## Results for crystals that contain silver: shear modulus and Debye temperature

Here the calculated shear modulus and Debye temperature are shown for 9 crystals that contain silver. The values come from PBEsol calculations carried out in Quantum ESPRESSO.

| crystal | structure | shear modulus (GPa) | elastic Debye temperature (K) |
|---|---|---|---|
| Ag2BrCl | P4/mmm | 9 | 147.60 |
| KAg3Cl4 | Pm-3m | 11 | 180.95 |
| AlAgAs2P2 | C2 | 28 | 295.77 |
| Mg2NiAgSb2 | P-4m2 | 38 | 300.53 |
| InTlAg2I4 | I422 | 9 | 123.81 |
| Rb3AgBr4 | Pm-3m | 8 | 140.72 |
| RbAgBr2 | P4/mmm | 9 | 145.11 |
| Ag2Te | P2_1/c | 18 | 173.56 |
| Al2CuAg | P2/m | 36 | 324.83 |

Of the crystals in the table, Mg2NiAgSb2 has the highest shear modulus, at 38 GPa, and Rb3AgBr4 has the lowest, at 8 GPa. In this table, a higher shear modulus mostly goes along with a higher Debye temperature. This does not hold for Mg2NiAgSb2 and Al2CuAg. Although Mg2NiAgSb2 has the higher shear modulus of the two (38 GPa against 36 GPa), its Debye temperature is lower, at 300.53 K against 324.83 K.